**Mean nearest-neighbour distance, formation energy and band gap for a set of crystals that contain selenium**

The table lists 9 crystals that contain selenium with their mean nearest-neighbour distance, formation energy and band gap, all calculated with r2SCAN in VASP.

| crystal | structure | mean nearest-neighbour distance (Å) | formation energy (eV/atom) | band gap (eV) |
|---|---|---|---|---|
| Zn3SeS2 | P6_3mc | 2.3515 | −0.9230 | 2.19 |
| ZnSe | P6_3mc | 2.4534 | −0.8449 | 1.89 |
| CdPbSe2 | P3m1 | 2.7280 | −0.5774 | 1.24 |
| Cd5PbSe3S3 | Cm | 2.5933 | −0.7037 | 1.19 |
| Cd5PbSe4S2 | Cm | 2.6194 | −0.6937 | 1.11 |
| CdSn5Se6 | C2/m | 2.9052 | −0.4411 | 0.24 |
| Cd2TeSe | P-3m1 | 2.9243 | −0.5026 | 0.00 |
| CdHg5Se6 | P31m | 2.6725 | −0.3195 | 0.00 |
| Ta3WSe8 | Cmmm | 2.5202 | −0.5646 | 0.00 |

As a tendency, the crystals with the larger band gaps are those with the lower formation energies, with some exceptions. One case against the tendency: CdSn5Se6 has a band gap of 0.24 eV and Ta3WSe8 one of 0.00 eV, but the formation energy of CdSn5Se6 (−0.4411 eV/atom) is higher than that of Ta3WSe8 (−0.5646 eV/atom). Taking only the 3 crystals that contain sulfur, the mean band gap comes to 1.50 eV, against 0.56 eV for the remaining ones.